# Calculated minimum direct gap, effective hole mass and formation energy of crystals that contain hafnium

Calculations with PBEsol in GPAW gave the minimum direct gap, effective hole mass and formation energy of 11 crystals that contain hafnium. The table below shows the results.

```
crystal	minimum direct gap (eV)	hole mass (mₑ)	formation energy (eV/atom)
SrHfTiPbO6 (Pmmm)	2.388	0.5	-2.8565
HfSi7C8 (P3m1)	1.228	0.8	-0.1570
CaHfAl2O6 (R32)	3.846	0.9	-3.1126
HfSnO4 (R-3m)	2.794	1.1	-2.5118
Sr2HfPbO6 (Fm-3m)	2.658	1.2	-2.5365
Hf2GeSnO8 (Immm)	1.938	1.7	-2.5939
Ba3HfAl2O8 (Cm)	3.032	1.8	-2.9591
Mg2HfSnO6 (R3)	3.508	1.9	-2.6614
HfMoO5 (Pm)	0.796	2.0	-2.5025
Hf3TiO8 (Immm)	2.628	2.0	-3.3815
Zr3HfO8 (P2)	4.335	2.2	-3.5047
```

The lowest formation energy is found for Zr3HfO8, with -3.5047 eV/atom. The highest is found for HfSi7C8, with -0.1570 eV/atom. The table shows a tendency. The larger the minimum direct gap, the lower the formation energy, in most cases. Mg2HfSnO6 goes against this tendency when set beside Hf3TiO8. Its minimum direct gap is larger (3.508 eV against 2.628 eV). Its formation energy is higher (-2.6614 eV/atom against -3.3815 eV/atom).